# Computed maximum atomic spin moment and work function of selected films with (110) faces

For 10 films with (110) faces, the maximum atomic spin moment and work function were calculated with Quantum ESPRESSO 7.5 at the PBEsol level. The results are given in the table.

```
crystal         crystal structure                     film  max. spin moment of an atom (μB)  work function (eV)
MnNi2Sn(110)              Heusler                    6.3 Å                               3.7               4.578
Mn2Ni5W3(110)                   –   9 Å, Mn at the surface                               3.5               4.457
FeCoNi2(110)                 P4mm                    5.2 Å                               2.9               4.873
MnAl2Fe(110)               P4/mmm                    6.1 Å                               2.9               4.819
FeCo(110)               CsCl type                    6.0 Å                               2.8               4.999
FeCo2NiB2(110)               Fmm2                    7.2 Å                               2.5               4.708
Al2FeIr(110)              Heusler                    4.1 Å                               2.4               4.714
Co2AgIr(110)                 Pmmm                    4.3 Å                               1.9               5.092
CoCuAg2(110)                 P4mm                    3.8 Å                               1.8               4.708
AlCo3Pt2(110)                   –  11 Å, Al at the surface                               1.8               4.617
```

Among the crystals listed, the work function is largest for Co2AgIr(110), at 5.092 eV, and smallest for Mn2Ni5W3(110), at 4.457 eV. No clear relation between the work function and the maximum atomic spin moment is apparent in this table. Averaged over the 3 crystals that contain manganese, the work function is 4.618 eV. For the remaining crystals, the average is 4.816 eV.